The table lists the density of states near the Fermi level and surface energy of 18 films with (010) faces, calculated with PBE in CP2K.

| crystal | crystal structure | film | DOS within 0.2 eV of the Fermi level (states/eV per atom) | surface energy (J/m²) |
|---|---|---|---|---|
| TaAgW3(010) | Cm | 4.6 Å | 1.049 | 2.337 |
| TaW(010) | Cmmm | 18.5 Å | 0.842 | 2.782 |
| TiSi(010) | Pnma | 3.6 Å | 0.837 | 1.967 |
| TiNbGe4(010) | Amm2 | 5.6 Å | 0.789 | 1.432 |
| VRuO4(010) | Cmmm | 13.3 Å | 0.694 | 0.519 |
| ZrHfN(010) | Cmmm | 11.5 Å | 0.681 | 2.127 |
| CuPtSn2(010) | Pnnm | 10.7 Å | 0.610 | 0.829 |
| NaY2ScS4(010) | C2/m | 3.9 Å | 0.605 | 0.829 |
| TaNbC2(010) | C2/m | 4.7 Å | 0.575 | 3.370 |
| ZrTiSi2(010) | Pmn2_1 | 13.5 Å | 0.543 | 2.433 |
| NiSb2(010) | Pnnm | 9.6 Å | 0.541 | 0.739 |
| Al2Ni3Sb2(010) | Cm | 9.8 Å | 0.527 | 1.103 |
| VW2N3(010) | Amm2 | 8.5 Å | 0.489 | 2.139 |
| NiPdSiGe(010) | P2_1/m | 5.2 Å | 0.415 | 1.247 |
| TaWN2(010) | Pmc2_1 | 17.5 Å | 0.408 | 2.525 |
| ZnGa8Pt(010) | C222 | 17.3 Å | 0.354 | 0.579 |
| WP2(010) | Cmc2_1 | 16.7 Å | 0.321 | 1.435 |
| Hf2TiCN2(010) | Imm2 | 9.0 Å | 0.267 | 1.507 |

Knowing the surface energy of a crystal in this table says little about its density of states near the Fermi level.